**Mean nearest-neighbour distance and formation energy of crystals of space group Pm**

This update covers 9 crystals of space group Pm, with the mean nearest-neighbour distance and formation energy of each calculated with PBEsol in Quantum ESPRESSO 7.5.

```
crystal,mean nearest-neighbour distance (Å),formation energy (eV/atom)
AlGaIn2Sb4,2.69,-0.083
Mg5Cd2Hg3TeSeS8,2.50,-0.809
NiPd2PtSi2Ge2,2.41,-0.542
KAuH2O2,1.45,-0.778
TiMoCN,2.08,-0.893
Cs5RbAu2Ge8,2.93,-0.289
PdPt3Si2Ge2,2.45,-0.615
Ti3NbSi3Ge,2.58,-0.541
LaScInBiO6,2.12,-2.355
```

Where the mean nearest-neighbour distance is larger, the formation energy is usually higher too. A case that breaks the pattern is Mg5Cd2Hg3TeSeS8 next to NiPd2PtSi2Ge2. Its mean nearest-neighbour distance is larger, 2.50 Å compared with 2.41 Å, and still its formation energy is lower, -0.809 eV/atom compared with -0.542 eV/atom. A further exception is LaScInBiO6 compared with KAuH2O2. Although the mean nearest-neighbour distance of LaScInBiO6 is larger (2.12 Å versus 1.45 Å), its formation energy is lower (-2.355 eV/atom versus -0.778 eV/atom). The mean nearest-neighbour distance ranges from 1.45 Å for KAuH2O2 up to 2.93 Å for Cs5RbAu2Ge8. TiMoCN and LaScInBiO6 have almost the same mean nearest-neighbour distance (2.08 Å and 2.12 Å), but their formation energy differs clearly, -0.893 eV/atom against -2.355 eV/atom.

Calculations of this kind don't show whether all of these crystals can be made, and some of them exist only on paper.